We calculated the formation energy and mean nearest-neighbour distance of 8 crystals of space group P4/mmm with SevenNet-l3i5, using SevenNet. The table shows the results.

| crystal | formation energy (eV/atom) | mean nearest-neighbour distance (Å) |
|---|---|---|
| BaHfSO2 | -2.7161 | 2.3823 |
| MnCrTe2 | -0.0566 | 2.8604 |
| MgZnCd4N4 | 0.3997 | 2.1139 |
| GaAuTe2 | -0.1300 | 2.8773 |
| NaBiS2 | -0.6501 | 2.7776 |
| CsLaP2O7 | -2.0731 | 1.9121 |
| FeCoNi6 | -0.0310 | 2.4810 |
| SrTi2PbO6 | -2.7165 | 2.1357 |

The highest formation energy belongs to MgZnCd4N4, at 0.3997 eV/atom, while SrTi2PbO6 has the lowest, at -2.7165 eV/atom. Comparing the mean nearest-neighbour distance with the formation energy across the table reveals no clear pattern. The 3 crystals that contain oxygen have a mean formation energy of -2.5019 eV/atom, while the others have one of -0.0936 eV/atom. With a mean nearest-neighbour distance of 2.1139 Å, MgZnCd4N4 is very close to SrTi2PbO6 (2.1357 Å), but its formation energy of 0.3997 eV/atom differs clearly from the -2.7165 eV/atom of SrTi2PbO6.

Some of the crystals considered here exist only on paper, and the calculations do not show whether all of them can be made.